### Crystals that contain terbium: formation energy and volume per atom

The following table gives formation energy and volume per atom for 14 crystals that contain terbium, as calculated by VASP 6.6.1 at the PBE level. PBE generally overestimates volumes slightly, which makes densities slightly too low.

| crystal | formation energy (eV/atom) | volume per atom (Å³) |
|---|---|---|
| Tb2V6MnAu (P4mm) | 0.171 | 17.56 |
| Tb2Cr17B2 (C2/m) | 0.152 | 13.06 |
| TbFe9Mo3 (Imm2) | −0.012 | 13.50 |
| Tb5Fe2Si (I4/mcm) | −0.193 | 23.41 |
| Tb2MnAl12 (P4/nbm) | −0.194 | 19.09 |
| TbYVC2 (Pnma) | −0.311 | 16.70 |
| Tb4Fe3B6 (C2/m) | −0.395 | 13.75 |
| Tb2FeGe4 (Cmcm) | −0.517 | 20.02 |
| Tb5NiPb3 (P6_3/mcm) | −0.532 | 27.46 |
| TbCo8As2P3 (Pmmn) | −0.568 | 12.73 |
| TbNi8Si3 (C2/c) | −0.575 | 12.27 |
| Tb3Al3CoPd2 (Imm2) | −0.671 | 19.77 |
| Tb3NiSi2 (Pnma) | −0.733 | 22.05 |
| TbMn2S4 (Cccm) | −1.320 | 20.14 |

Volume per atom and formation energy show no clear relation in this table.